### Formation energy, elastic constant C33 and lattice parameter a of crystals of space group P6_3mc that contain tellurium

For 7 crystals of space group P6_3mc that contain tellurium, this entry gives formation energy, elastic constant C33 and lattice parameter a as obtained from PBEsol calculations in VASP. The column of mean atomic masses is taken from the formulas and not from the calculations.

```json
[
  {"crystal": "HgCdTe2", "formation energy (eV/atom)": -0.25, "C33 (GPa)": 69, "mean atomic mass (u)": 142.05, "a (Å)": 4.601},
  {"crystal": "Zn2HgTe3", "formation energy (eV/atom)": -0.29, "C33 (GPa)": 91, "mean atomic mass (u)": 119.02, "a (Å)": 4.381},
  {"crystal": "CuTeCN", "formation energy (eV/atom)": 0.38, "C33 (GPa)": 157, "mean atomic mass (u)": 54.29, "a (Å)": 4.271},
  {"crystal": "HgZnTe2", "formation energy (eV/atom)": -0.25, "C33 (GPa)": 81, "mean atomic mass (u)": 130.29, "a (Å)": 4.443},
  {"crystal": "MgZnCdTe3", "formation energy (eV/atom)": -0.51, "C33 (GPa)": 75, "mean atomic mass (u)": 97.48, "a (Å)": 4.465},
  {"crystal": "Zn2CdTe3", "formation energy (eV/atom)": -0.37, "C33 (GPa)": 93, "mean atomic mass (u)": 104.33, "a (Å)": 4.371},
  {"crystal": "MgHgTe2", "formation energy (eV/atom)": -0.47, "C33 (GPa)": 59, "mean atomic mass (u)": 120.02, "a (Å)": 4.598}
]
```

Crystals with a higher elastic constant C33 tend to have a smaller lattice parameter a. Compared with MgHgTe2, HgCdTe2 has a higher elastic constant C33, 69 GPa against 59 GPa. Even so, its lattice parameter a of 4.601 Å is larger than that of MgHgTe2, 4.598 Å.